## Exercise: comparing band gap and effective hole mass across crystals of space group I-4m2

Using mBJ as implemented in VASP, the band gap and effective hole mass were calculated for 16 crystals of space group I-4m2. The results are shown below. The atomic positions and cell shapes come from an earlier relaxation with PBE. Unlike the other columns, the mean atomic mass comes straight from the formula and not from the calculations.

| crystal | band gap (eV) | mean atomic mass (u) | hole mass (mₑ) |
|---|---|---|---|
| HfSi2GeO8 | 2.8 | 36.3 | 2.672 |
| Zn5Te3Se2 | 2.2 | 86.8 | 0.351 |
| RbCd2AsSe | 0.5 | 92.8 | 0.174 |
| In3As2P | 0.7 | 87.5 | 0.127 |
| ZrHfSi2O8 | 5.7 | 37.8 | 2.946 |
| Mg5TeSe2S2 | 3.0 | 47.1 | 0.783 |
| YVSi2O8 | 1.5 | 27.0 | 3.237 |
| VGaSi2O8 | 1.9 | 25.4 | 2.096 |
| ZrTiSiSnO8 | 3.2 | 34.5 | 4.591 |
| Al3As2P | 2.2 | 43.6 | 0.338 |
| Ti2SiSnO8 | 2.9 | 30.9 | 1.634 |
| RbCd2AsS | 0.8 | 83.5 | 0.261 |
| Cd5Te3Se2 | 1.6 | 110.3 | 0.342 |
| Al5As2P3 | 2.2 | 37.8 | 0.417 |
| ScVSi2O8 | 1.7 | 23.3 | 2.581 |
| VInSi2O8 | 1.7 | 29.2 | 2.539 |

On the whole, the mean atomic mass decreases as the effective hole mass increases. Check ZrHfSi2O8 and VGaSi2O8 for yourself. ZrHfSi2O8 has the larger effective hole mass (2.946 mₑ, against 2.096 mₑ for VGaSi2O8), yet its mean atomic mass (37.8 u) is higher than that of VGaSi2O8 (25.4 u). Of the crystals in the table, 8 contain silicon. Their mean effective hole mass is 2.787 mₑ, compared with 0.349 mₑ for all the others.